### Results for point defects in crystals that contain tin: distance to the site's neighbours and change in volume per atom

The table lists the distance to the site's neighbours and change in volume per atom of 15 point defects in crystals that contain tin, calculated with PBEsol in GPAW.

\begin{tabular}{lrrrr}
\hline
crystal & crystal structure & defect & mean distance to neighbours (Å) & change in volume (\%) \\
\hline
Ge7SnC4 & Cm & 25\% Ga & 2.372 & 9.996 \\
Si3Ge2SnC2 & Pmm2 & 12.5\% Bi, +3\% biaxial strain in the (001) plane & 2.688 & 2.488 \\
LiAuSn2 & P-3m1 & In-doped, cell of 36 atoms & 2.973 & 1.976 \\
Si3GeSnC3 & P3m1 & 16.7\% N & 2.049 & 1.027 \\
SiGeSn2 & P-4m2 & As-doped, cell of 32 atoms & 2.701 & 1.001 \\
SiSnC2 & R3m & Bi-doped, cell of 28 atoms & 2.216 & 0.876 \\
Si3Ge3Sn2 & P3m1 & 8.33\% As & 2.541 & 0.682 \\
In4SnS8 & R3m & Sb-doped, cell of 26 atoms & 2.968 & 0.591 \\
GeSnTe2 & R3m & Sb-doped, cell of 32 atoms & 3.066 & 0.538 \\
SiSn & P-6m2 & 5.56\% Pb & 2.701 & 0.459 \\
Si3Ge2Sn & P3m1 & Ga-doped, cell of 24 atoms & 2.442 & 0.338 \\
Si7Ge4Sn & Cm & Al-doped, cell of 36 atoms & 2.428 & 0.317 \\
SiGe3Sn4 & P3m1 & 6.25\% In, +3\% biaxial strain in the (0001) plane & 2.680 & 0.277 \\
Si5Sn & P3m1 & Al-doped, cell of 36 atoms & 2.570 & 0.270 \\
Sn4Te3Se & C2/m & 25\% Al & 2.851 & -6.405 \\
\hline
\end{tabular}

The smallest change in volume per atom in the table belonged to Sn4Te3Se with 25% Al (-6.405 %), the largest to Ge7SnC4 with 25% Ga (9.996 %). We saw no clear link between the distance to the site's neighbours and the change in volume per atom of these crystals. The mean change in volume per atom was 3.597 % for the 4 crystals that contain carbon, against 0.004 % for the rest.